Crystals that contain selenium: volume per atom and effective electron mass

The table below lists the volume per atom and effective electron mass of 13 crystals that contain selenium. I calculated all values with rev-vdW-DF2 in VASP.

```
crystal,structure,volume per atom (Å³),electron mass (mₑ)
PbSe,Cmcm,28.696,0.12
BiSbSeS2,R3m,26.046,0.20
Ge2TeSe,P2_1/m,25.803,0.22
CdPbSeS,P6_3mc,28.605,0.29
B2Se3,R-3c,21.071,0.30
MgPbSeS,P6_3mc,27.299,0.38
ZrSeS,P2/m,23.857,0.41
PdPtSe3S,P2_1,21.710,0.42
ZrSnSeS3,P3m1,23.325,0.55
Mo4Te6SeS,Pm,23.877,0.55
ZrHfPtSe6,R3,24.040,0.62
Mn2P2Se3S3,Cm,21.611,1.60
PdSeO3,P2_1/m,15.081,1.80
```

If I sort the table by effective electron mass, PdSeO3 comes out on top at 1.80 mₑ and PbSe at the bottom at 0.12 mₑ. Crystals with a larger volume per atom mostly turn out to have a smaller effective electron mass. ZrHfPtSe6 and B2Se3 break the pattern. With 24.040 Å³, ZrHfPtSe6 has the larger volume per atom (against 21.071 Å³ for B2Se3), while its effective electron mass of 0.62 mₑ is larger than the 0.30 mₑ of B2Se3.